### A table of minimum optical phonon frequency and maximum zone-centre phonon frequency without LO shift for crystals that contain selenium

For 13 crystals that contain selenium we calculated the minimum optical phonon frequency and maximum zone-centre phonon frequency without LO shift with rev-vdW-DF2, using Quantum ESPRESSO 7.5, and the results are collected in the table below. The column of mean atomic masses is derived from the formulas, not from the calculations.

```
crystal,mean atomic mass (u),min. optical phonon at Γ (cm⁻¹),"max. phonon at Γ, no LO shift (cm⁻¹)"
AlSiSe (R-3m),44.68,53.63,488
TiSe5 (Cmcm),73.79,24.70,335
ZrSe2 (fluorite),83.06,119.63,156
ZnCdSe2 (P-3m1),83.93,15.73,188
Ga2TeSe (P-6m2),86.50,10.56,284
CrWSe4 (P-6m2),91.95,24.86,387
WSeO (P-6m2),92.94,16.41,674
MoTeSe (P6_3mc),100.84,26.10,315
In2TeSe (R3m),109.05,34.59,202
HfSe2 (P6_3/mmc),112.14,24.11,226
BiSbSe3 (R3m),113.53,45.88,190
In2Pb2Se5 (P-3m1),115.43,24.64,182
TiWTe3Se (P3m1),115.58,21.51,299
```

No consistent trend links the mean atomic mass to the minimum optical phonon frequency in these data. At one end of the range sits ZrSe2, whose minimum optical phonon frequency is 119.63 cm⁻¹, and at the other end sits Ga2TeSe, with 10.56 cm⁻¹. ZrSe2 and ZnCdSe2 have nearly the same mean atomic mass (83.06 u and 83.93 u), yet their minimum optical phonon frequency differs clearly, 119.63 cm⁻¹ against 15.73 cm⁻¹.